Crystals of space group C2/m: volume per atom and density

We calculated the volume per atom and density for 10 crystals of space group C2/m, using LDA in SIESTA, and collected the results in the table that follows. Keep in mind that the mean atomic mass is fixed by the formula and isn't calculated. Whether all of these crystals can be made is not something this kind of calculation shows, and some of them exist only on paper.

```
crystal     mean atomic mass (u)  volume per atom (Å³)  density (g/cm³)
PtSn3Te8                  131.00                 28.46            7.644
PtSn3Se8                   98.58                 23.82            6.873
Ge5TeSe4                   80.66                 22.45            5.965
PtSn3S8                    67.31                 20.56            5.436
Nb2PdS6                    53.84                 18.06            4.950
Ta6WB7                     96.09                 11.46           13.927
ScAl2Ag3O6                 43.21                 11.43            6.280
Hf2TaWC4                   96.23                 11.07           14.431
Zr2Si3GeN8                 32.24                 10.30            5.200
Si3SnO8                    27.58                  8.69            5.269
```

The density and the mean atomic mass go the same way on the whole, in that the higher the one, the higher the other, as a rule rather than without fail. An exception is Ta6WB7: its density is higher than that of PtSn3Se8 (13.927 g/cm³ against 6.873 g/cm³), yet its mean atomic mass is lower (96.09 u against 98.58 u). The volume per atom explains it: 23.82 Å³ for PtSn3Se8 against 11.46 Å³ for Ta6WB7. That outweighs the heavier atoms of PtSn3Se8, so PtSn3Se8 ends up less dense. Take PtSn3S8 5.436 g/cm³, PtSn3Se8 6.873 g/cm³, PtSn3Te8 7.644 g/cm³: only one element changes, down its group, and the density climbs steadily along the way. If you run down the column, Hf2TaWC4 has the highest density at 14.431 g/cm³, and Nb2PdS6 has the lowest at 4.950 g/cm³.